Mean nearest-neighbour distance, band gap and density of states near the Fermi level of crystals that contain cadmium

Listed here are 11 crystals that contain cadmium with their mean nearest-neighbour distance, band gap and density of states near the Fermi level. The values come from calculations with r2SCAN, run in VASP. Only the formula is needed for the mean atomic mass, which is therefore not a result of the calculations.

\begin{tabular}{lrrrrr}
\hline
crystal & structure & mean nearest-neighbour distance (Å) & band gap (eV) & mean atomic mass (u) & DOS within 0.2 eV of the Fermi level (states/eV per atom) \\
\hline
GaCd3N & Pm-3m & 2.4875 & 0.0 & 84 & 0.543 \\
Cd2AgSn & F-43m & 3.0700 & 0.0 & 113 & 0.478 \\
Sr2CdPt2 & Immm & 2.9249 & 0.0 & 136 & 0.420 \\
Cd4Ag5 & I4/mmm & 2.9126 & 0.0 & 110 & 0.268 \\
CdSnB4 & Pmmm & 2.1153 & 0.0 & 46 & 0.255 \\
Mg2CdAg & Heusler & 2.9216 & 0.0 & 67 & 0.253 \\
CaCdPb & P-62m & 3.1002 & 0.0 & 120 & 0.166 \\
MgCdCo2O4 & Pm & 1.9902 & 0.0 & 40 & 0.106 \\
Li2CdPb & F-43m & 2.9907 & 0.0 & 83 & 0.106 \\
Cd3GeS4 & R3m & 2.5645 & 0.0 & 67 & 0.068 \\
CdSnAsP & R3m & 2.5331 & 0.0 & 84 & 0.058 \\
\hline
\end{tabular}

Of the crystals listed, CaCdPb has the largest mean nearest-neighbour distance, 3.1002 Å, and MgCdCo2O4 the smallest, 1.9902 Å. A larger mean nearest-neighbour distance goes, on the whole, with a higher mean atomic mass.

Against the trend, Mg2CdAg combines a larger mean nearest-neighbour distance than GaCd3N (2.9216 Å versus 2.4875 Å) with a lower mean atomic mass (67 u versus 84 u). In the comparison of Li2CdPb with Cd4Ag5, too, the tendency does not hold. With 2.9907 Å, Li2CdPb has the larger mean nearest-neighbour distance of the two (Cd4Ag5: 2.9126 Å), yet its mean atomic mass of 83 u is lower than the 110 u found for Cd4Ag5. Close in mean nearest-neighbour distance at 2.9249 Å and 2.9216 Å, Sr2CdPt2 and Mg2CdAg stand well apart in mean atomic mass, at 136 u and 67 u.